The table lists the density of states near the Fermi level and minimum optical phonon frequency of 11 crystals of three elements, which we calculate with PBEsol in VASP.

```
crystal	structure	DOS within 0.2 eV of the Fermi level (states/eV per atom)	min. optical phonon at Γ (cm⁻¹)
LiCdBi	P4/nmm	0.35	34.8
RbLi4La	P6/mmm	0.87	-49.7
AlCuRh2	P4/mmm	0.99	95.1
CeRu2Si2	I4/mmm	1.13	118.0
InCuPb2	P4/mmm	0.42	-41.5
GaNi2Bi	Pmc2_1	0.34	57.5
HfTiSi	half-Heusler	1.35	141.9
BaPbBi2	P4/mmm	0.66	14.3
InCu2Ag	F-43m	0.27	115.9
TaRu2W	Pmmm	1.05	65.1
Cu2AgSn	F-43m	0.22	105.1
```

The minimum optical phonon frequency ranges from -49.7 cm⁻¹ for RbLi4La to 141.9 cm⁻¹ for HfTiSi. We find no clear connection between the density of states near the Fermi level and the minimum optical phonon frequency of these crystals.

In the phonon table, we report imaginary frequencies as negative values. Any such value means that the structure is unstable in the given form.